The values in the table are not measured but calculated: formation energy, density and volume per atom for 10 crystals that contain tantalum, obtained with MACE-MPA-0 in MACE. The mean atomic mass in the table is simply derived from the formula of each crystal.

| crystal | structure | formation energy (eV/atom) | mean atomic mass (u) | density (g/cm³) | volume per atom (Å³) |
|---|---|---|---|---|---|
| TaMoSi2Ge2 | Amm2 | −0.2782 | 79.72 | 8.94 | 14.81 |
| Hf3Ta2 | P3m1 | 0.1693 | 179.47 | 14.42 | 20.66 |
| TaWC2 | C2/m | −0.2278 | 97.20 | 14.81 | 10.90 |
| TiTaAlC | P-6m2 | −0.6572 | 66.95 | 7.87 | 14.13 |
| HfTa8AlC6 | P-6m2 | −0.5796 | 107.82 | 13.69 | 13.08 |
| ZrTa2B3 | P-3m1 | −0.5821 | 80.93 | 10.42 | 12.90 |
| LaTaGe2O6 | P4/mmm | −1.7160 | 56.11 | 5.79 | 16.10 |
| TaO2 | I4_1/amd | −2.7509 | 70.98 | 9.55 | 12.35 |
| TaCrP2 | P3m1 | −0.0218 | 73.72 | 6.94 | 17.65 |
| TaAlO4 | P-1 | −3.1012 | 45.32 | 6.22 | 12.11 |

If we order the crystals by mean atomic mass, the formation energy mostly increases along the list as well. Check HfTa8AlC6 and TaCrP2 for yourself. HfTa8AlC6 has the higher mean atomic mass (107.82 u, against 73.72 u for TaCrP2), yet its formation energy (−0.5796 eV/atom) is lower than that of TaCrP2 (−0.0218 eV/atom). Averaged over the 3 crystals that contain oxygen, the formation energy is −2.5227 eV/atom, against −0.3111 eV/atom for the remaining crystals. In this set, no crystal has a formation energy above that of Hf3Ta2 (0.1693 eV/atom), and none has one below that of TaAlO4 (−3.1012 eV/atom).